For 8 sheets that contain hafnium, this entry gives mean nearest-neighbour distance, electron affinity and band gap as obtained from PBE calculations in Quantum ESPRESSO 7.5.

| crystal | mean nearest-neighbour distance (Å) | electron affinity (eV) | band gap (eV) |
|---|---|---|---|
| HfO2 | 2.1064 | 2.94 | 4.9 |
| Zr2HfS6 | 2.5595 | 5.23 | 1.2 |
| Hf2TiSe3S3 | 2.5226 | 5.26 | 0.4 |
| HfPt2S6 | 2.4314 | 4.64 | 1.6 |
| HfPtSe4 | 2.5839 | 4.92 | 0.3 |
| HfTiS4 | 2.4672 | 5.64 | 0.5 |
| HfSnS4 | 2.5645 | 6.26 | 0.4 |
| ZrHfSeS5 | 2.3894 | 4.75 | 1.0 |

The electron affinity and the band gap mostly move in opposite directions in this table. Compared with HfPtSe4, HfTiS4 has a larger electron affinity, 5.64 eV against 4.92 eV. Even so, its band gap of 0.5 eV is larger than that of HfPtSe4, 0.3 eV. The electron affinity ranges from 2.94 eV for HfO2 to 6.26 eV for HfSnS4.